For this exercise we took 16 crystals of space group C2/m and calculated their formation energy, density and mean nearest-neighbour distance with PBE, using VASP. The results are in the table. Note for beginners: the mean atomic mass was obtained from the chemical formula alone, not from the calculations.

```
crystal     formation energy (eV/atom)  density (g/cm³)  mean nearest-neighbour distance (Å)  mean atomic mass (u)
Fe3Pd                            0.176             9.11                                2.466                  68.5
AgAu5                           -0.027            16.89                                2.920                 182.1
Au3PdSn2                        -0.138            12.32                                2.773                 155.8
Ta3Mo4                          -0.172            13.14                                2.755                 132.4
Ba3Ge7Pb2                       -0.253             6.64                                2.966                 111.2
Ti4Si3Ge                        -0.506             4.81                                2.614                  43.5
TiPt2SnS8                       -0.543             5.21                                2.428                  67.8
Ta4NbVC4                        -0.606            12.17                                2.161                  91.6
ZrTa2C3                         -0.773            11.52                                2.252                  81.5
Sr2LaTaAs4                      -0.971             6.18                                2.839                  99.3
In4TeSeO4                       -1.051             6.15                                2.332                  73.0
Zr2HfTiS8                       -1.472             4.04                                2.500                  55.4
Zr2Ti3N5                        -1.700             6.14                                2.132                  39.6
BaBiO3                          -1.844             7.67                                2.286                  78.9
HfSn3O8                         -2.104             7.24                                2.089                  55.2
Sr4ScNbO8                       -3.016             4.86                                2.149                  44.0
```

The formation energy and the mean nearest-neighbour distance tended to move together. Crystals whose formation energy was higher mostly had a mean nearest-neighbour distance that was larger. The trend did not hold for every pair. Fe3Pd had the higher formation energy (0.176 eV/atom against -0.971 eV/atom), yet its mean nearest-neighbour distance (2.466 Å) was smaller than that of Sr2LaTaAs4 (2.839 Å). The highest formation energy in the table belonged to Fe3Pd, with 0.176 eV/atom, and the lowest to Sr4ScNbO8, with -3.016 eV/atom.